**Calculated density of states near the Fermi level and work function for films with (001) faces**

The values of density of states near the Fermi level and work function shown here for 7 films with (001) faces come from revPBE calculations carried out in SIESTA. For the structures, we used geometries relaxed with PBEsol.

\begin{tabular}{lrrrr}
\hline
crystal & crystal structure & film & DOS within 0.2 eV of the Fermi level (states/eV per atom) & work function (eV) \\
\hline
YSb(001) & rock salt & 15.3 Å & 0.1 & 3.8 \\
Ta2NbV2C5(001) & Immm & 15.3 Å & 0.5 & 3.6 \\
NiRuGe2(001) & P2\_1 & 9.5 Å & 0.6 & 4.2 \\
Zr2AlN3(001) & I4/mmm & 20.0 Å & 0.3 & 0.6 \\
Hf2NbN3(001) & Immm & 9.5 Å & 0.5 & 2.8 \\
Co(001) & fcc & 5.2 Å & 1.4 & 4.3 \\
AlCo(001) & P2\_13 & 11.4 Å & 1.1 & 4.2 \\
\hline
\end{tabular}

Of all the entries, Co(001) comes out with the largest work function (4.3 eV) and Zr2AlN3(001) with the smallest work function (0.6 eV). The work function and the density of states near the Fermi level go roughly together in this table, in that a larger work function usually comes with a higher density of states near the Fermi level. This does not hold for YSb(001) and Hf2NbN3(001). The work function of YSb(001) is larger (3.8 eV against 2.8 eV), but its density of states near the Fermi level of 0.1 states/eV per atom is lower than the 0.5 states/eV per atom of Hf2NbN3(001).